Results for point defects in crystals that contain carbon: outward shift of the neighbours and maximum shift of a host atom

Using MEAM in LAMMPS 22 Jul 2025, we calculate the outward shift of the neighbours and maximum shift of a host atom for each of 10 point defects in crystals that contain carbon. The table shows the values.

```
crystal  crystal structure                                       defect  mean outward shift of neighbours (Å)  max. shift of a host atom (Å)
Si4C                   R3m   Si vacancy (site 8 of 8), cell of 29 atoms                                  -0.2                           0.44
Si5C3                   Pm    C vacancy (site 2 of 3), cell of 31 atoms                                  -0.2                           1.32
Si2C3                I-4m2    C vacancy (site 4 of 4), cell of 49 atoms                                  -0.2                           0.17
SiC               wurtzite                  C vacancy, cell of 47 atoms                                  -0.2                           0.17
Nb4C3                 R-3m   Nb vacancy (3-fold site), cell of 27 atoms                                   0.0                           0.08
NbC              rock salt                  C vacancy, cell of 53 atoms                                   0.0                           0.04
Si13C3                  Pm  Si vacancy (site 4 of 13), cell of 31 atoms                                   0.0                           0.09
Si3C                 P-4m2   Si vacancy (next to 2 C), cell of 31 atoms                                   0.1                           0.42
Si5C                  C2/m   Si vacancy (site 3 of 5), cell of 23 atoms                                   0.2                           0.22
Si7C                 P-43m           Si-on-C antisite, cell of 32 atoms                                   0.2                           0.23
```

In this table, maximum shift of a host atom and outward shift of the neighbours show no clear relation. The C vacancy in NbC gives the smallest maximum shift of a host atom we find in this table, 0.04 Å, while the C vacancy in Si5C3 gives the largest maximum shift of a host atom, 1.32 Å.